# Debye temperature, volume per atom and maximum zone-centre phonon frequency without LO shift of crystals of space group Pm

The Debye temperature, volume per atom and maximum zone-centre phonon frequency without LO shift given here for 11 crystals of space group Pm are calculated values (PET-OMat-S, UPET).

```
crystal,elastic Debye temperature (K),volume per atom (Å³),"max. phonon at Γ, no LO shift (cm⁻¹)"
CoAgPdSn,209.1,16.38,198.95
ZrHfSn2O8,270.1,19.07,895.05
AlGa3SbAs3,305.3,25.31,340.22
Fe9NiPdPt,305.8,12.51,280.32
Ni2PdRuGe4,312.6,14.83,277.84
NiPdPt2Si4,344.0,14.48,412.49
HfTaW2Si4,386.8,15.28,445.81
CoNi2IrSi4,428.8,12.77,438.82
HfMoN,436.0,13.65,600.32
Si5PbN8,641.5,11.61,980.71
Fe3CoB4,749.9,7.91,744.85
```

In general, the Debye temperature is lower where the volume per atom is larger. Although the volume per atom of HfTaW2Si4 (15.28 Å³) is larger than that of Fe9NiPdPt (12.51 Å³), the Debye temperature of HfTaW2Si4 (386.8 K) is higher than that of Fe9NiPdPt (305.8 K).

The 4 crystals that contain palladium have a mean Debye temperature of 292.9 K, compared with 459.8 K for the others. Among the listed crystals, the Debye temperature is highest for Fe3CoB4 (749.9 K) and lowest for CoAgPdSn (209.1 K).

These results do not show that every listed crystal can be prepared. Some of the structures are hypothetical.